### Calculated mean nearest-neighbour distance and density of crystals that contain scandium

We calculated the mean nearest-neighbour distance and density of 14 crystals that contain scandium with LDA in GPAW 26.7.0 and give the results in the table. Unlike the other columns, the mean atomic mass comes from the formula, not from the calculations.

```
crystal,mean nearest-neighbour distance (Å),density (g/cm³),mean atomic mass (u)
ScBi (rock salt),2.94,8.33,127.0
ScAuGe (P6_3mc),2.64,9.81,104.9
ScAg4 (I4/m),2.85,9.58,95.3
Sc2GeTe2Se2 (I-4m2),2.73,5.61,82.2
Sc2SbAs (P4/mmm),2.78,5.54,71.6
ScGaNi2 (Heusler),2.55,7.53,58.0
ScInSeO2 (P2/m),2.14,5.62,54.1
ScCdS2Cl (P2/m),2.51,4.06,51.4
La2YScO6 (P4/mmm),2.19,6.08,50.8
Sc2InN3 (I4/mmm),2.19,6.04,41.1
ScGaO3 (R3c),1.97,5.20,32.5
YScB4 (Pmmm),2.05,4.63,29.5
NaScO2 (R-3m),2.17,3.74,25.0
Sc2Si2O7 (Fd-3m),1.83,4.38,23.5
```

Crystals with a higher mean atomic mass mostly have a higher density as well, though not in every case. Sc2SbAs and La2YScO6 go the other way. Although the mean atomic mass of Sc2SbAs is higher (71.6 u versus 50.8 u), its density of 5.54 g/cm³ is lower than the 6.08 g/cm³ found for La2YScO6. Why is Sc2SbAs less dense than La2YScO6 when its atoms are heavier? Its volume per atom is 21.49 Å³, compared with 13.87 Å³ for La2YScO6. Since density is mean atomic mass over volume per atom, this difference in volume decides the matter. ScCdS2Cl and ScGaO3 also go against the trend. ScCdS2Cl has the higher mean atomic mass (51.4 u against 32.5 u), yet its density is lower (4.06 g/cm³ against 5.20 g/cm³). The density of ScCdS2Cl is lower than that of ScGaO3 even though its atoms are heavier. The reason is that they take up more room, 21.00 Å³ per atom against 10.39 Å³. Density is mean atomic mass divided by volume per atom, so the extra volume more than offsets the extra mass.